Calculated surface energy and mean nearest-neighbour distance of films that contain nitrogen

The following table gives calculated values for the surface energy and mean nearest-neighbour distance of 9 films that contain nitrogen. The calculations were carried out in UPET with PET-MAD-S 1.6.

| crystal | crystal structure | film | surface energy (J/m²) | mean nearest-neighbour distance (Å) |
|---|---|---|---|---|
| InN(110) | zinc blende | 3.5 Å | 1.269 | 2.0423 |
| ScN(001) | rock salt | 4.5 Å | 1.401 | 2.1227 |
| InAlN2(100) | Pmn2_1 | 8.2 Å | 1.653 | 1.9096 |
| Sn3N4(0001) | P6_3/m | 8.7 Å | 1.729 | 2.0072 |
| Ta2CN(11-20) | P3m1 | 4.8 Å | 1.823 | 2.0157 |
| ZrNbN2(11-20) | P-6m2 | 4.6 Å | 2.704 | 2.0823 |
| TaNbN(100) | P4/nmm | 4.7 Å | 2.907 | 2.0790 |
| ZrTi4N5(001) | Immm | 15.3 Å | 3.005 | 2.0776 |
| AlGa4N5(100) | I-4 | 7.1 Å | 3.706 | 1.8413 |

Among these crystals, the mean nearest-neighbour distance is largest for ScN(001) and smallest for AlGa4N5(100), with values of 2.1227 Å and 1.8413 Å respectively. The mean nearest-neighbour distance does not follow the surface energy in any clear way here.